**Formation energy and band gap of crystals of space group P4/nmm**

For 10 crystals of space group P4/nmm, the table gives formation energy and band gap as calculated with rev-vdW-DF2 in Quantum ESPRESSO.

```
crystal  formation energy (eV/atom)  band gap (eV)
SrSnF4                      -3.2215          3.534
CaGeCl4                     -1.5946          2.978
PbBrF                       -1.8486          2.521
SrSnBr4                     -1.5823          2.406
ZnSe                        -0.5001          1.484
PI5                         -0.2636          0.000
InSb                         0.1192          0.000
BSb                          0.9008          0.000
AlSb                         0.1764          0.000
GaSb                         0.1311          0.000
```

The formation energy ranges from -3.2215 eV/atom for SrSnF4 to 0.9008 eV/atom for BSb. As a rule, where the formation energy is higher, the band gap is smaller. Compare CaGeCl4 with PbBrF: formation energy -1.5946 eV/atom against -1.8486 eV/atom, band gap 2.978 eV against 2.521 eV. The formation energy of CaGeCl4 is higher, and still its band gap is larger. The 4 crystals that contain antimony have a mean formation energy of 0.3319 eV/atom, the others one of -1.5018 eV/atom. In the series BSb 0.9008 eV/atom, AlSb 0.1764 eV/atom, GaSb 0.1311 eV/atom, InSb 0.1192 eV/atom, one element moves down its group and the formation energy falls at each step.